We ran SevenNet-0 calculations in SevenNet for 11 crystals of space group C2/m, and the table gives their minimum optical phonon frequency, volume per atom, density and formation energy.

| crystal | min. optical phonon at Γ (cm⁻¹) | volume per atom (Å³) | density (g/cm³) | formation energy (eV/atom) |
|---|---|---|---|---|
| Ge3Sb2Te3Se3 | -119.01 | 28.8 | 5.7 | -0.1383 |
| TaNbAl2Se8 | -91.31 | 22.2 | 6.0 | -0.6367 |
| Ta3Nb2C5 | 78.18 | 11.3 | 11.6 | -0.6016 |
| SrCa4O5 | 124.11 | 14.8 | 3.7 | -2.9252 |
| Li2Se3C | -75.36 | 22.4 | 3.2 | -0.2681 |
| Ni3Sn2Sb2 | 61.26 | 18.6 | 8.4 | -0.2432 |
| TaNb4Ru5 | 31.65 | 16.2 | 10.8 | -0.2357 |
| Hf2V2WMo | 45.91 | 17.4 | 11.7 | -0.1837 |
| ZrHfO4 | 69.09 | 14.6 | 6.3 | -3.4710 |
| Sc5In2N7 | 113.41 | 11.9 | 5.5 | -1.3242 |
| Li2VNiS4 | -25.23 | 15.3 | 3.4 | -0.8499 |

SrCa4O5 tops the table in minimum optical phonon frequency with 124.11 cm⁻¹, while Ge3Sb2Te3Se3 comes last with -119.01 cm⁻¹. In most pairs, the crystal with the higher minimum optical phonon frequency has the smaller volume per atom. An exception appears with Ni3Sn2Sb2 (minimum optical phonon frequency 61.26 cm⁻¹, volume per atom 18.6 Å³) and Li2VNiS4 (minimum optical phonon frequency -25.23 cm⁻¹, volume per atom 15.3 Å³): the crystal with the higher minimum optical phonon frequency, Ni3Sn2Sb2, has the larger volume per atom. Averaged over the 3 crystals that contain selenium, the minimum optical phonon frequency is -95.23 cm⁻¹, against 62.30 cm⁻¹ for the rest. A quick reading aid for the table: negative entries are imaginary frequencies, and any such mode shows that the structure is not stable as given.